Volume per atom and Fermi velocity of crystals of the Cu3Au type

This table lists the volume per atom and Fermi velocity of 11 crystals of the Cu3Au type. We calculate all values with r2SCAN in VASP.

| crystal | volume per atom (Å³) | mean Fermi velocity (×10⁵ m/s) |
|---|---|---|
| GaRu3 | 13.783 | 2.87 |
| La3Tl | 32.553 | 2.98 |
| AuPd3 | 15.599 | 3.08 |
| YZr3 | 25.102 | 3.48 |
| Pt3Rh | 14.944 | 3.58 |
| AlPt3 | 14.723 | 3.99 |
| ZrIr3 | 15.527 | 5.33 |
| Zn3W | 13.954 | 6.32 |
| CaHg3 | 25.248 | 8.77 |
| AgSn3 | 24.758 | 8.98 |
| MgCd3 | 21.070 | 12.81 |

We see no clear link between the volume per atom and the Fermi velocity across this table.